This table collects distance to the site's neighbours and change in volume per atom for 10 point defects in crystals that contain mercury, each calculated with PBE in VASP 6.6.1.

```
crystal      crystal structure                      defect  mean distance to neighbours (Å)  change in volume (%)
Mg6HgSn                 P4/mmm  As-doped, cell of 32 atoms                           3.1311                  −1.5
Zn3Cd2Hg3S8               P3m1                    16.7% Au                           2.4684                   0.7
Cd5HgSe4S2                P3m1                       5% In                           2.6429                   0.9
ZnCdHgS3                  P3m1                    16.7% Sb                           2.7403                   5.8
CdHg3Te4                 P-43m                      25% As                           2.6358                  −6.1
Cd2HgSeS2                 P3m1  Cl-doped, cell of 36 atoms                           2.9465                   2.2
Cd4Hg2Se3S3               P3m1                      25% Ga                           2.5074                  −0.8
Mg2Hg2SeS3                P3m1                      25% Al                           2.4273                  −2.2
Hg2TeSe                    R3m  Al-doped, cell of 28 atoms                           2.5319                  −0.7
InHg                      R-3m                      25% Zn                           3.0696                  −4.6
```

The distance to the site's neighbours and the change in volume per atom of these crystals vary independently, as far as the table shows. A mean distance to the site's neighbours of 2.6221 Å holds for the 6 crystals that contain sulfur, against 2.8421 Å for the rest.